**Results for crystals that contain tellurium: formation energy, mean nearest-neighbour distance and density**

The table below lists the formation energy, mean nearest-neighbour distance and density of 10 crystals that contain tellurium, all of which I calculated with rev-vdW-DF2 in VASP.

| crystal | structure | formation energy (eV/atom) | mean nearest-neighbour distance (Å) | density (g/cm³) |
|---|---|---|---|---|
| WMoTeSe3 | P-3m1 | -0.4691 | 2.579 | 8.2 |
| ZrW3Te4Se4 | P3m1 | -0.4165 | 2.668 | 8.5 |
| ZrMo3Te3Se5 | P3m1 | -0.5032 | 2.654 | 7.0 |
| VMoTe4 | P-6m2 | -0.2760 | 2.716 | 7.2 |
| PtGeSb2Te5 | P3m1 | -0.1002 | 2.908 | 7.5 |
| ZrHfTe2Se2 | P2/m | -1.0931 | 2.749 | 6.8 |
| GeSnSb4Te8 | Cm | -0.1403 | 3.000 | 6.3 |
| Sb4Te5Se | C2/m | -0.1561 | 3.030 | 6.3 |
| GaBiTeSe2 | P3m1 | -0.2939 | 2.832 | 6.9 |
| W3MoTe3Se5 | P3m1 | -0.3784 | 2.611 | 8.8 |

There is a rough trend in the table. The crystals with a higher density usually have a smaller mean nearest-neighbour distance. An example that breaks the pattern is PtGeSb2Te5 compared with ZrMo3Te3Se5. Its density (7.5 g/cm³) is higher than that of ZrMo3Te3Se5 (7.0 g/cm³), and still its mean nearest-neighbour distance (2.908 Å) is larger than the 2.654 Å of ZrMo3Te3Se5. Averaged over the 3 crystals that contain tungsten, the density is 8.5 g/cm³. For the remaining crystals the average is 6.9 g/cm³.